The values in the following table, the surface energy and mean nearest-neighbour distance of 7 films with (0001) faces, were obtained from PET-MAD-S 1.6 calculations in UPET.

```
crystal	crystal structure	film	surface energy (J/m²)	mean nearest-neighbour distance (Å)
Ti(0001)	hcp	13.7 Å	2.20	2.794
LuAl3(0001)	P6_3/mmc	4.6 Å	1.32	2.858
Mg2PtSn(0001)	P6_3/mmc	4.2 Å	1.01	2.733
Te(0001)	P3_221	15.9 Å	0.50	2.766
Na3Bi(0001)	P6_3/mmc	14.0 Å	0.36	3.244
Pb(0001)	hcp	14.6 Å	0.33	3.441
AlInTe3(0001)	R-3	6.5 Å	0.08	2.771
```

Of the crystals in the table, Pb(0001) has the largest mean nearest-neighbour distance, at 3.441 Å, while Mg2PtSn(0001) has the smallest, at 2.733 Å. For these crystals, there is no evident connection between the mean nearest-neighbour distance and the surface energy. Ti(0001) and Te(0001) have nearly the same mean nearest-neighbour distance, 2.794 Å and 2.766 Å, but clearly different surface energies, 2.20 J/m² and 0.50 J/m².